Calculated band gap, electron affinity and ionisation energy for sheets that contain cadmium

This table holds calculated band gap, electron affinity and ionisation energy for 7 sheets that contain cadmium. The method is PBEsol+D3(BJ), and the program is GPAW. The geometries come from an earlier relaxation with PBE+D3(BJ), not from the method used for the values.

\begin{tabular}{lrrrr}
\hline
crystal & form & band gap (eV) & electron affinity (eV) & ionisation energy (eV) \\
\hline
CdI2 & 3 layers & 2.40 & 3.8 & 6.17 \\
Cd3HgBr3Cl5 & single layer & 2.71 & 4.7 & 7.39 \\
Cd2HgCl6 & 2 layers & 2.74 & 4.9 & 7.68 \\
ZnCd2Cl6 & 2 layers & 3.73 & 4.2 & 7.89 \\
ZnCdCl4 & 2 layers & 3.88 & 4.1 & 7.93 \\
MgCdCl4 & 3 layers & 3.88 & 4.0 & 7.86 \\
CaCdCl4 & single layer & 4.02 & 4.0 & 8.06 \\
\hline
\end{tabular}

The ionisation energy ranges from 6.17 eV for CdI2 up to 8.06 eV for CaCdCl4. Crystals with a higher ionisation energy mostly have a larger band gap too. Compare ZnCd2Cl6 and MgCdCl4. The ionisation energy of ZnCd2Cl6 is higher, 7.89 eV against 7.86 eV, but its band gap is smaller: 3.73 eV against 3.88 eV.